Crystals that contain aluminium: mean nearest-neighbour distance, formation energy and density of states near the Fermi level

Here you find calculated mean nearest-neighbour distance, formation energy and density of states near the Fermi level for 12 crystals that contain aluminium. The method is PBEsol, and the program is VASP 6.6.1. The mean atomic mass is taken from the formula. It is not a result of the calculations.

| crystal | mean nearest-neighbour distance (Å) | formation energy (eV/atom) | DOS within 0.2 eV of the Fermi level (states/eV per atom) | mean atomic mass (u) |
|---|---|---|---|---|
| Er3AlN (Pm-3m) | 2.555 | −0.95 | 2.51 | 109 |
| Al2Cu3Pt3 (R-3m) | 2.530 | −0.50 | 0.30 | 104 |
| AlCdAuSe4 (R3m) | 2.517 | −0.30 | 0.36 | 93 |
| AlRh3 (P6_3/mmc) | 2.653 | −0.46 | 0.81 | 84 |
| Al2W (antifluorite) | 2.621 | 0.73 | 1.13 | 79 |
| AlGaMo4C2 (P-6m2) | 2.266 | −0.20 | 0.54 | 63 |
| HfAlC2 (P4/mmm) | 2.217 | −0.09 | 0.59 | 57 |
| Al4NiCu2Ru (Pmmm) | 2.526 | −0.48 | 0.35 | 49 |
| Al2CoCu (Cmme) | 2.482 | −0.42 | 0.12 | 44 |
| AlInCo4B4 (Cmmm) | 2.004 | −0.26 | 0.60 | 42 |
| AlIn2FeO6 (C2/m) | 1.936 | −1.55 | 0.41 | 41 |
| Al3CoCu (I4mm) | 2.492 | −0.30 | 0.38 | 41 |

Crystals with a larger mean nearest-neighbour distance tend to have a higher mean atomic mass as well. Take Al3CoCu and HfAlC2. The mean nearest-neighbour distance of Al3CoCu is larger (2.492 Å vs. 2.217 Å), but its mean atomic mass is lower (41 u vs. 57 u). This goes against the trend.

AlRh3 and Er3AlN are also an exception. AlRh3 has the larger mean nearest-neighbour distance (2.653 Å against 2.555 Å). But its mean atomic mass is lower: 84 u against 109 u. AlCdAuSe4 and Al3CoCu have almost the same mean nearest-neighbour distance, 2.517 Å and 2.492 Å. Their mean atomic mass differs clearly: 93 u for AlCdAuSe4, 41 u for Al3CoCu.